### Crystals of space group Fm-3m: shear modulus and formation energy

This table contains 11 crystals of space group Fm-3m. Their shear modulus and formation energy were not taken from experiment but calculated with SevenNet-0 in SevenNet.

\begin{tabular}{lrr}
\hline
crystal & shear modulus (GPa) & formation energy (eV/atom) \\
\hline
Ba2RuSnO6 & 63.48 & -1.956 \\
Ca2MgSO6 & 74.40 & -2.120 \\
K2TaSbO6 & 105.87 & -2.139 \\
TiTaPb2O6 & 72.79 & -2.243 \\
Sr2TiPbO6 & 63.25 & -2.401 \\
Ba2TiPbO6 & 69.23 & -2.420 \\
KSbF6 & 1.18 & -2.544 \\
Cs2ScInF6 & 11.62 & -3.061 \\
Sr2TiTaO6 & 79.10 & -3.087 \\
Cs2SiF6 & 4.15 & -3.137 \\
BaSrHf2O6 & 98.19 & -3.408 \\
\hline
\end{tabular}

When the crystals are ordered by shear modulus, the values of the formation energy show no clear trend. The shear modulus ranges from 1.18 GPa for KSbF6 to 105.87 GPa for K2TaSbO6. The average shear modulus differs between the 3 crystals that contain fluorine (5.65 GPa) and the rest of the table (78.29 GPa).